Table of basal-plane product of resistivity and mean free path and volume per atom for crystals of space group I4/mmm

Listed are 10 crystals of space group I4/mmm with their basal-plane product of resistivity and mean free path and volume per atom, each calculated with PBEsol in the unnamed plane-wave code.

```
crystal,basal-plane product of resistivity and mean free path (×10⁻¹⁶ Ω m²),volume per atom (Å³)
TiTaGe,12.9,16.7
Au3Pd,9.7,16.3
Ag3Pd,10.3,16.0
NbMo2,7.6,16.0
InPd3,12.7,15.6
Al3Ru2,13.6,13.5
LaPt2B2C,13.5,13.2
Cu2Pd,10.4,12.4
Cu3Pd,9.1,12.2
Ti2MoN3,4.8,9.5
```

In the table, the largest basal-plane product of resistivity and mean free path belongs to Al3Ru2 (13.6 ×10⁻¹⁶ Ω m²) and the smallest basal-plane product of resistivity and mean free path to Ti2MoN3 (4.8 ×10⁻¹⁶ Ω m²). In this table, the basal-plane product of resistivity and mean free path and the volume per atom show no clear connection.